## Table of mean nearest-neighbour distance and density for crystals that contain yttrium

The table holds calculated mean nearest-neighbour distance and density. It covers 11 crystals that contain yttrium. The calculations used SevenNet-l3i5 in SevenNet 0.13.0. The mean atomic mass is taken directly from the formula.

```
crystal    structure  mean atomic mass (u)  mean nearest-neighbour distance (Å)  density (g/cm³)
YF3        ReO3 type                  36.5                               2.2008             2.84
RbYMn2O6       P-6m2                  38.0                               2.0970             4.86
Y2O3           Pn-3m                  45.2                               2.3218             4.86
YSc2In2N5         P1                  47.8                               2.2826             6.18
Y4AlInN6        Pmmn                  48.5                               2.3161             5.92
YAl2Ni          Cmcm                  50.4                               2.5554             4.68
Y2SeO2        I4/mmm                  57.8                               2.4553             5.30
Y2TeO2        I4/mmm                  67.5                               2.4989             5.71
YRh3B          Pm-3m                  81.7                               2.2821             9.06
YAgSb2        P4/nmm                 110.1                               3.0209             7.37
YZrPt4         F-43m                 160.1                               2.8455            14.41
```

- In most cases a higher mean atomic mass goes with a larger mean nearest-neighbour distance. This is a tendency, not a law.
- Compare YRh3B and Y2O3. The mean atomic mass of YRh3B is higher: 81.7 u against 45.2 u. But its mean nearest-neighbour distance is smaller: 2.2821 Å against 2.3218 Å.
- The mean nearest-neighbour distance ranges from 2.0970 Å for RbYMn2O6 to 3.0209 Å for YAgSb2.